### Computed electron affinity, minimum direct gap and ionisation energy across films that contain zinc

The following values of electron affinity, minimum direct gap and ionisation energy were calculated for 10 films that contain zinc with HISS, using the unnamed plane-wave code. Structural relaxation preceded these calculations and was carried out with HSE06.

| crystal | crystal structure | film | electron affinity (eV) | minimum direct gap (eV) | ionisation energy (eV) |
|---|---|---|---|---|---|
| ZnAlPS(11-20) | R3m | 5.7 Å | 4.177 | 2.2 | 6.41 |
| ZnTe(11-20) | P6_422 | 9.2 Å | 3.885 | 1.6 | 5.42 |
| ZnMoO4(110) | P2/c | 3.6 Å | 3.707 | 5.7 | 9.41 |
| ZnP2(100) | Pna2_1 | 4.6 Å | 3.066 | 2.9 | 5.64 |
| TiZnO3(10-11) | R-3 | 8.4 Å | 3.035 | 5.3 | 8.36 |
| TaZn2N3(100) | Cmc2_1 | 9.7 Å | 2.656 | 4.3 | 6.66 |
| ZnCN2(110) | I-42d | 12.4 Å | 2.244 | 5.5 | 7.39 |
| Sr2ZnAsP(110) | Cmc2_1 | 4.1 Å | 1.851 | 1.8 | 3.63 |
| Ba2ZnAsN(010) | P2_1/m | 8.3 Å | 1.799 | 1.5 | 3.32 |
| ZrZnN2(11-20) | P3m1 | 8.2 Å | 1.497 | 3.7 | 5.16 |

ZnMoO4(110) shows the highest ionisation energy, 9.41 eV, while Ba2ZnAsN(010) shows the lowest ionisation energy, 3.32 eV. The minimum direct gap and the ionisation energy generally rise together across the table. The tendency does not hold for ZrZnN2(11-20) and ZnAlPS(11-20). The minimum direct gap of ZrZnN2(11-20) is larger, 3.7 eV against 2.2 eV, but its ionisation energy, 5.16 eV, is lower than that of ZnAlPS(11-20), 6.41 eV.